The table that follows gives calculated values of maximum gap near the Fermi level and distance to the site's neighbours for 7 point defects in crystals that contain germanium. All calculations were run in VASP 6.6.1 with r2SCAN.

| crystal | crystal structure | defect | max. gap near the Fermi level (eV) | mean distance to neighbours (Å) |
|---|---|---|---|---|
| Ge2SiN4 | I-42d | V-doped, cell of 28 atoms | 1.3 | 1.864 |
| SiGe3O8 | P2/m | 12.5% F | 1.0 | 2.204 |
| SrAlGeH | P3m1 | Hg-doped, cell of 72 atoms | 1.0 | 2.095 |
| Si5GeSn2 | P-42m | In-doped, cell of 32 atoms | 0.6 | 2.583 |
| GeC | zinc blende | 12.5% P | 0.5 | 2.252 |
| SiGe2Sn | P-4m2 | 25% Ga | 0.3 | 2.465 |
| GeTe | R3m | Cd-doped, cell of 32 atoms | 0.3 | 3.085 |

The largest distance to the site's neighbours in the table, 3.085 Å, belongs to Cd-doped GeTe, whereas V-doped Ge2SiN4 has the smallest, 1.864 Å. Crystals with a larger distance to the site's neighbours tend to have a smaller maximum gap near the Fermi level. A comparison of In-doped Si5GeSn2 with GeC with 12.5% P runs the other way. With 2.583 Å against 2.252 Å, the distance to the site's neighbours of In-doped Si5GeSn2 is larger, while its maximum gap near the Fermi level, 0.6 eV against 0.5 eV, is larger.